Values for change in volume per atom, distance to the site's neighbours and maximum gap near the Fermi level of 15 point defects in crystals that contain tin come from r2SCAN calculations run in the unnamed plane-wave code.

```
crystal    crystal structure                      defect  change in volume (%)  mean distance to neighbours (Å)  max. gap near the Fermi level (eV)
Ge3Sn                   P3m1   P-doped, cell of 36 atoms                -0.127                             2.47                                 0.3
ThPdSn          half-Heusler                      25% As                -2.163                             2.93                                 0.4
Cu2SnS3                   Cc                     16.7% P                -0.408                             2.36                                 0.4
Cu2ZnSnS4              I-42m  Au-doped, cell of 40 atoms                 1.364                             2.59                                 0.4
SiSn                    Imm2  Mg-doped, cell of 30 atoms                 1.598                             2.72                                 0.4
ThPtSn          half-Heusler  Hf-doped, cell of 24 atoms                -2.265                             2.75                                 0.8
ZnSnP2                 I-42d                      25% In                 4.514                             2.55                                 0.9
BeSnAs2                I-42d                      25% In                -0.286                             2.62                                 0.9
BaAu2SnS4             C222_1  In-doped, cell of 32 atoms                -1.527                             2.49                                 1.2
SnO2                  rutile                    6.25% Pd                -0.707                             2.01                                 1.9
ZnSnO3                   R-3                      25% Ta                 1.151                             2.02                                 2.3
Si3SnO8                 Immm  Ag-doped, cell of 48 atoms                 2.970                             2.02                                 3.3
Sr2HfSnO6               C2/m                     4.17% F                 1.987                             2.27                                 3.5
MgSnO3                   R-3  Li-doped, cell of 40 atoms                 0.349                             2.22                                 3.5
Ba2TiSnO6              Fm-3m  Nb-doped, cell of 40 atoms                 1.618                             2.00                                 3.6
```

At 2.93 Å, the distance to the site's neighbours of ThPdSn with 25% As is the largest here. The distance to the site's neighbours of Nb-doped Ba2TiSnO6, 2.00 Å, is the smallest. The maximum gap near the Fermi level and the distance to the site's neighbours tend to move in opposite directions: larger maximum gap near the Fermi level, smaller distance to the site's neighbours.

One exception is Hf-doped ThPtSn. Its maximum gap near the Fermi level is larger than that of P-doped Ge3Sn (0.8 eV vs 0.3 eV), but its distance to the site's neighbours is larger (2.75 Å vs 2.47 Å). BeSnAs2 with 25% In and Cu2SnS3 with 16.7% P also break the trend: BeSnAs2 with 25% In has the larger maximum gap near the Fermi level (0.9 eV against 0.4 eV), yet its distance to the site's neighbours is larger (2.62 Å against 2.36 Å). The 6 crystals that contain oxygen have a mean distance to the site's neighbours of 2.09 Å, the others 2.61 Å.